The band gap and mean nearest-neighbour distance shown here were calculated for 8 single layers that contain sulfur with VASP 6.6.1 at the PBE level.

| crystal | band gap (eV) | mean nearest-neighbour distance (Å) |
|---|---|---|
| Ta2Nb2Te4SeS3 | 0.000 | 2.5812 |
| VReSe3S | 0.927 | 2.4272 |
| Ta2PdTe3S3 | 0.000 | 2.5258 |
| Zr2Se3S3 | 0.559 | 2.4523 |
| MnS | 0.000 | 2.2444 |
| ScBiTe2S | 1.370 | 2.8541 |
| SiSeS | 0.666 | 2.3878 |
| GeSn2TeSe3S2 | 0.000 | 2.6164 |

Knowing the mean nearest-neighbour distance of a crystal in this table says little about its band gap.